## Basal-plane phonon-limited resistivity at 300 K, electron–phonon coupling constant and electron mean free path at 300 K for a set of crystals of space group P-6m2

Collected here are the basal-plane phonon-limited resistivity at 300 K, electron–phonon coupling constant and electron mean free path at 300 K of 11 crystals of space group P-6m2, as obtained from r2SCAN calculations in the unnamed code.

```
crystal    basal-plane phonon-limited resistivity at 300 K (μΩ cm)  electron–phonon coupling λ  electron mean free path at 300 K (nm)
Ti4AlInC2                                                        9                         0.1                                     17
ZrHfC2                                                          19                         0.3                                     15
TaNi6Si4                                                        58                         0.3                                      5
TiNi6Si4                                                        65                         0.3                                      4
PtRu3                                                            9                         0.4                                      6
TaNb4C2N3                                                       25                         0.4                                      5
LaAlGa                                                          36                         0.5                                      5
Mo2AsN                                                          40                         0.7                                      4
TiW2N3                                                          36                         0.7                                      4
TiW3N4                                                          29                         0.9                                      3
HfWC2                                                           55                         1.1                                      2
```

The electron–phonon coupling constant spans from 0.1 for Ti4AlInC2 up to 1.1 for HfWC2. On the whole, a longer electron mean free path at 300 K goes with a smaller electron–phonon coupling constant in this table. LaAlGa and TiNi6Si4 run against this tendency: the electron mean free path at 300 K of LaAlGa is longer (5 nm against 4 nm), yet its electron–phonon coupling constant is larger (0.5 against 0.3). Likewise, PtRu3 has a longer electron mean free path at 300 K than TaNi6Si4 (6 nm versus 5 nm), while its electron–phonon coupling constant is larger, with 0.4 for PtRu3 against 0.3 for TaNi6Si4. A mean electron–phonon coupling constant of 0.9 is found for the 3 crystals that contain tungsten, compared with 0.4 for the others.